Point defects in crystals that contain tungsten and their calculated density of states near the Fermi level and outward shift of the neighbours

The following table holds calculated values. It gives the density of states near the Fermi level and outward shift of the neighbours for 11 point defects in crystals that contain tungsten. The calculations used PBEsol in VASP 6.6.1.

```
crystal    crystal structure                                                     defect  DOS within 0.4 eV of the Fermi level (states/eV per atom)  mean outward shift of neighbours (Å)
WSi2                  I4/mmm                                W vacancy, cell of 26 atoms                                                        0.2                                -0.030
TaNbW2                  Pmmm                               Ta vacancy, cell of 31 atoms                                                        0.7                                -0.077
W3Mo                    P2/m                  W vacancy (site 2 of 2), cell of 31 atoms                                                        0.5                                -0.018
WN                   WC type                                W vacancy, cell of 35 atoms                                                        0.4                                 0.043
TaW3Si8               P4/mmm  Si vacancy (next to 5 Si, 2 Ta and 3 W), cell of 23 atoms                                                        0.4                                -0.019
TiTaWN3                  P-6                        Ti-on-Ta antisite, cell of 36 atoms                                                        0.1                                -0.034
Al8CuPtW2             P4/mmm        W vacancy (next to 8 Al and 2 Pt), cell of 23 atoms                                                        0.4                                -0.043
WSiC2                   P3m1         C vacancy (next to 1 Si and 3 W), cell of 35 atoms                                                        0.3                                 0.049
ZrWC2                   R-3m                         Zr-on-W antisite, cell of 28 atoms                                                        0.3                                 0.058
TaRuWMo                F-43m                               Ta vacancy, cell of 31 atoms                                                        0.6                                -0.027
W3MoSi7Ge                 Cm                  W vacancy (site 1 of 3), cell of 35 atoms                                                        0.2                                -0.047
```

The density of states near the Fermi level does not follow the outward shift of the neighbours in any clear way here. Among these crystals, the density of states near the Fermi level is highest for the Ta vacancy in TaNbW2 (0.7 states/eV per atom). It is lowest for the Ti-on-Ta antisite in TiTaWN3 (0.1 states/eV per atom).